Mean nearest-neighbour distance, formation energy and density of crystals that contain antimony

The following table holds calculated values. It gives the mean nearest-neighbour distance, formation energy and density for 9 crystals that contain antimony. The calculations used PBEsol in VASP. Unlike the other columns, the mean atomic mass does not come from the calculations. It is read off the formula.

```
crystal      structure  mean atomic mass (u)  mean nearest-neighbour distance (Å)  formation energy (eV/atom)  density (g/cm³)
TaNbGe2BiSb       Imm2                   125                               2.7576                      -0.218            10.75
ZnSnSb2            R3m                   107                               2.6805                       0.005             5.74
GaIn5Sb6            Cm                   115                               2.7651                      -0.072             5.66
Ga3Sb2P          I-4m2                    81                               2.5235                      -0.155             5.24
KIn3Sb2Te2       P-4m2                   110                               2.8875                      -0.300             4.70
Ga2Sb3P5           R3m                    66                               2.4742                       0.066             4.37
Al6GaSbAs6          Cm                    57                               2.4712                      -0.358             4.01
Al4SbAs2P        I-42m                    51                               2.4354                      -0.369             3.60
KCrSbAsS7           P1                    47                               2.3589                      -0.369             3.12
```

The highest density belongs to TaNbGe2BiSb. The lowest density belongs to KCrSbAsS7. Crystals with a higher density mostly have a higher mean atomic mass as well. Compare ZnSnSb2 with GaIn5Sb6. The density is higher for ZnSnSb2 (5.74 g/cm³ against 5.66 g/cm³). The mean atomic mass is lower for ZnSnSb2 (107 u against 115 u). This runs against the tendency.